Calculated with LDA in GPAW, the density and formation energy of 10 crystals of space group P3m1 that contain carbon are collected in the table below.

| crystal | density (g/cm³) | formation energy (eV/atom) |
|---|---|---|
| NbSi7C8 | 3.772 | −0.15 |
| Si2GeC | 3.936 | 0.34 |
| GeSiC2 | 4.722 | 0.08 |
| TaSi3C4 | 5.855 | −0.03 |
| V2GeSnC2 | 6.004 | 0.50 |
| WMoSi2C4 | 7.067 | 0.29 |
| SiPbC2 | 7.875 | 0.85 |
| Ge2Pb3C | 8.279 | 0.80 |
| TiTa5Al2C4 | 11.477 | −0.69 |
| HfTaNbC3 | 12.144 | −0.82 |

No clear link between the formation energy and the density appears among these crystals. The density ranges from 3.772 g/cm³ for NbSi7C8 to 12.144 g/cm³ for HfTaNbC3. Averaged over the 6 crystals that contain silicon, the density comes to 5.538 g/cm³. For the others the mean is 9.476 g/cm³.